The table below gives the density and mean nearest-neighbour distance for 13 crystals of space group Pmmm. All values were obtained from r2SCAN calculations carried out in VASP 6.6.1.

| crystal | density (g/cm³) | mean nearest-neighbour distance (Å) |
|---|---|---|
| Sn4SeS3 | 5.35 | 2.91 |
| SiGeSn2Te8 | 5.75 | 2.81 |
| Na3InSe2 | 3.01 | 2.77 |
| Ti2TaNbAl12 | 4.60 | 2.70 |
| NbCoAgRh | 10.47 | 2.68 |
| SiGeSn2Se8 | 5.29 | 2.57 |
| SiGeSn2S8 | 3.85 | 2.40 |
| BaSrCeSnO6 | 6.20 | 2.26 |
| SrHfSnPbO6 | 8.34 | 2.21 |
| YScAl2N4 | 4.59 | 2.18 |
| Hf3TiO8 | 9.56 | 2.13 |
| YScB4 | 4.39 | 2.09 |
| SnSiO4 | 5.79 | 1.87 |

With a density of 10.47 g/cm³, NbCoAgRh stands at the upper end of the range, while Na3InSe2, at 3.01 g/cm³, marks the lower end. Across the crystals listed, the mean nearest-neighbour distance gives no reliable indication of the density. A comparison of SrHfSnPbO6 and YScAl2N4 reveals a clear difference in density (8.34 g/cm³ and 4.59 g/cm³) despite nearly equal values of the mean nearest-neighbour distance (2.21 Å and 2.18 Å). Along the series SiGeSn2S8 3.85 g/cm³, SiGeSn2Se8 5.29 g/cm³, SiGeSn2Te8 5.75 g/cm³, in which a single element is replaced by the next member down its group, the density increases at every step. The mean density is 7.47 g/cm³ among the 4 crystals that contain oxygen and 5.26 g/cm³ among the remaining ones.